We calculate the minimum optical phonon frequency, maximum zone-centre phonon frequency without LO shift and volume per atom of 13 crystals that contain copper with CHGNet 0.3.0 in the chgnet package, and the table below gives the results.

| crystal | min. optical phonon at Γ (cm⁻¹) | max. phonon at Γ, no LO shift (cm⁻¹) | volume per atom (Å³) |
|---|---|---|---|
| CdCo4CuO8 (F-43m) | 85.3 | 588.7 | 10.249 |
| Ni3Cu2SbO8 (R-3m) | 74.3 | 501.6 | 10.871 |
| SrCu2O3 (Cmmm) | −32.9 | 499.9 | 13.519 |
| CuO (P4_2/mmc) | 128.0 | 408.9 | 11.116 |
| MgCdCu4O6 (Cm) | 58.3 | 436.9 | 12.516 |
| NaCuSe (P4/nmm) | 40.5 | 144.0 | 19.168 |
| LaZr2CuO6 (P4/mmm) | −137.8 | 728.4 | 14.230 |
| CuGeO3 (R-3) | 114.0 | 655.3 | 10.201 |
| CuSn (NiAs type) | 63.6 | 192.6 | 19.415 |
| Cu2Ir (CdI2 type) | 72.2 | 228.6 | 13.139 |
| TiCuO2 (R-3m) | 105.6 | 504.0 | 11.588 |
| Cu3Pt (Cu3Au type) | 89.1 | 182.3 | 12.973 |
| Cu3Au (Cu3Au type) | 85.5 | 178.4 | 13.423 |

Of all entries, CuSn shows the largest volume per atom (19.415 Å³) and CuGeO3 the smallest volume per atom (10.201 Å³). As a tendency, the table pairs a higher minimum optical phonon frequency with a smaller volume per atom. CuSn and SrCu2O3 go against this tendency. The minimum optical phonon frequency of CuSn is higher (63.6 cm⁻¹ against −32.9 cm⁻¹), yet its volume per atom is larger (19.415 Å³ against 13.519 Å³). The comparison of TiCuO2 with CdCo4CuO8 gives a further exception. Although TiCuO2 has the higher minimum optical phonon frequency, with 105.6 cm⁻¹ against 85.3 cm⁻¹, its volume per atom (11.588 Å³) is larger than the value for CdCo4CuO8 (10.249 Å³). The 8 crystals that contain oxygen have a mean volume per atom of 11.786 Å³, the others one of 15.624 Å³. A minus sign in front of a phonon frequency in the table denotes an imaginary frequency, and an imaginary frequency means that the structure is not stable in this form.